Computed maximum shift of a host atom, defect formation energy and outward shift of the neighbours for sodium vacancies

Here are maximum shift of a host atom, defect formation energy and outward shift of the neighbours of 9 sodium vacancies. Every number comes from a PBEsol calculation in VASP 6.6.1.

```
crystal   crystal structure                                                                              defect  max. shift of a host atom (Å)  defect formation energy (eV)  mean outward shift of neighbours (Å)
Na3P               P6_3/mmc                                          Na vacancy (9-fold site), cell of 23 atoms                            0.5                         0.974                                -0.291
Na2ZnBr4               Pnma                                          Na vacancy (site 2 of 2), cell of 27 atoms                            0.2                         4.371                                -0.072
NaSrAs                P-62m                                                        Na vacancy, cell of 26 atoms                            0.2                         1.625                                -0.038
NaCuSe               P4/nmm                                                        Na vacancy, cell of 23 atoms                            0.1                         1.323                                -0.033
NaAlI4                 Pnma                                                        Na vacancy, cell of 23 atoms                            0.1                         3.403                                -0.022
NaS                P6_3/mmc  Na vacancy (site 2 of 2), +1% biaxial strain in the (0001) plane, cell of 31 atoms                            0.1                         2.296                                 0.015
NaClO4                 Cmcm                                                        Na vacancy, cell of 35 atoms                            0.1                         5.511                                 0.032
NaCrO2                 R-3m                                                        Na vacancy, cell of 27 atoms                            0.1                         1.433                                 0.050
NaCl              rock salt                                                        Na vacancy, cell of 53 atoms                            0.1                         1.347                                 0.099
```

Outward shift of the neighbours ranges from -0.291 Å for the Na vacancy in Na3P to 0.099 Å for the Na vacancy in NaCl. In most cases, the crystal with the larger outward shift of the neighbours has the smaller maximum shift of a host atom. Only neutral defects are considered, and their energies take the pure elements as the source and sink of atoms.